We calculate the change in volume per atom and distance to the site's neighbours of 7 selenium-doped crystals that contain sulfur with MACE-MPA-0+D3(BJ), using MACE 0.3.16, and collect the results below.

| crystal | crystal structure | defect | change in volume (%) | mean distance to neighbours (Å) |
|---|---|---|---|---|
| MgS | P6_3mc | Se-doped, cell of 48 atoms | 0.7 | 2.538 |
| ZnPS3 | C2/m | Se-doped, cell of 30 atoms | 2.7 | 2.185 |
| PtSnS4 | P3m1 | Se-doped, cell of 24 atoms | 1.0 | 2.503 |
| CuSbS2 | Pnma | Se-doped, cell of 32 atoms | 0.8 | 2.492 |
| ZnS | P6_3mc | Se-doped, cell of 48 atoms | 0.7 | 2.413 |
| BiSb3Te5S | R3m | Se-doped, cell of 40 atoms | -0.7 | 2.838 |
| Mo4Te3S5 | P3m1 | Se-doped, cell of 48 atoms | 0.4 | 2.539 |

At 2.7 %, the change in volume per atom of Se-doped ZnPS3 is the largest in the set. Se-doped BiSb3Te5S has the smallest, -0.7 %. A larger distance to the site's neighbours usually goes with a smaller change in volume per atom in this set. Compare Se-doped PtSnS4 and Se-doped ZnS. The distance to the site's neighbours of Se-doped PtSnS4 is larger, 2.503 Å against 2.413 Å, yet its change in volume per atom of 1.0 % is larger than the 0.7 % of Se-doped ZnS.